For 8 films that contain vanadium, the density of states near the Fermi level and work function were calculated with r2SCAN+rVV10 using VASP. The results are collected in the following table. Structural relaxation had been performed separately, with PBE, before the values reported here were computed.

| crystal | crystal structure | film | DOS within 0.2 eV of the Fermi level (states/eV per atom) | work function (eV) |
|---|---|---|---|---|
| V2Cl(001) | C222 | 23.0 Å | 1.22 | 4.57 |
| VPt2(001) | Immm | 12.6 Å | 1.11 | 5.33 |
| V3Ga(010) | Cmmm | 6.2 Å | 1.11 | 4.71 |
| VW3Si8(010) | Immm | 3.9 Å | 1.00 | 4.57 |
| VSi2(0001) | P6_222 | 12.7 Å | 0.80 | 4.25 |
| TaVH(010) | Fdd2 | 6.8 Å | 0.71 | 4.53 |
| TiVW2N2(100) | Imm2 | 6.3 Å | 0.64 | 4.06 |
| TiVSi4(001) | P2/c | 8.1 Å | 0.58 | 4.23 |

Of all crystals listed, V2Cl(001) shows the highest density of states near the Fermi level (1.22 states/eV per atom). At the other end of the range stands TiVSi4(001), with 0.58 states/eV per atom. The density of states near the Fermi level and the work function show a broad tendency to go together. Crystals with a higher density of states near the Fermi level mostly also have a larger work function. The trend does not hold for all pairs. The density of states near the Fermi level of V2Cl(001) is higher than that of VPt2(001) (1.22 states/eV per atom against 1.11 states/eV per atom), but its work function is smaller (4.57 eV against 5.33 eV).